The table below lists the band gaps of 14 crystals that contain gallium, calculated with PBE in GPAW 26.7.0. The structures used here are those obtained from a relaxation with PBEsol. The column for mean atomic mass requires no calculation of the kind described above. It is determined by the formula.

```json
[
  {"crystal": "Al2GaN3", "structure": "I-4m2", "mean atomic mass (u)": 27.62, "band gap (eV)": 3.277},
  {"crystal": "Al4GaInN6", "structure": "P1", "mean atomic mass (u)": 31.38, "band gap (eV)": 2.670},
  {"crystal": "Al3Ga3InN7", "structure": "Cm", "mean atomic mass (u)": 35.93, "band gap (eV)": 1.855},
  {"crystal": "Al2Ga4AsP5", "structure": "Pmm2", "mean atomic mass (u)": 46.89, "band gap (eV)": 1.468},
  {"crystal": "AlGa4As2P3", "structure": "Cm", "mean atomic mass (u)": 54.86, "band gap (eV)": 1.438},
  {"crystal": "AlGa7As8", "structure": "P3m1", "mean atomic mass (u)": 69.65, "band gap (eV)": 0.632},
  {"crystal": "YSc3GaN5", "structure": "Cm", "mean atomic mass (u)": 36.35, "band gap (eV)": 0.490},
  {"crystal": "GaInS3", "structure": "R32", "mean atomic mass (u)": 56.14, "band gap (eV)": 0.470},
  {"crystal": "Mn3GaFe3As", "structure": "P-4m2", "mean atomic mass (u)": 59.62, "band gap (eV)": 0.000},
  {"crystal": "Ga3AsPN", "structure": "P3m1", "mean atomic mass (u)": 54.85, "band gap (eV)": 0.000},
  {"crystal": "Zr6Ga2Co", "structure": "P-62m", "mean atomic mass (u)": 82.86, "band gap (eV)": 0.000},
  {"crystal": "V3Ga", "structure": "Pm-3n", "mean atomic mass (u)": 55.64, "band gap (eV)": 0.000},
  {"crystal": "Ga4Sb3As", "structure": "P-43m", "mean atomic mass (u)": 89.89, "band gap (eV)": 0.000},
  {"crystal": "GaFe2Ru", "structure": "Heusler", "mean atomic mass (u)": 70.62, "band gap (eV)": 0.000}
]
```

The mean band gap is 1.890 eV among the 6 crystals that contain aluminium and 0.120 eV among those that do not. The band gap and the mean atomic mass tend to move in opposite directions: where the band gap is larger, the mean atomic mass is mostly lower. Comparing AlGa7As8 with Ga3AsPN gives a counterexample. The band gap is larger for AlGa7As8 (0.632 eV against 0.000 eV), while the mean atomic mass is higher (69.65 u against 54.85 u).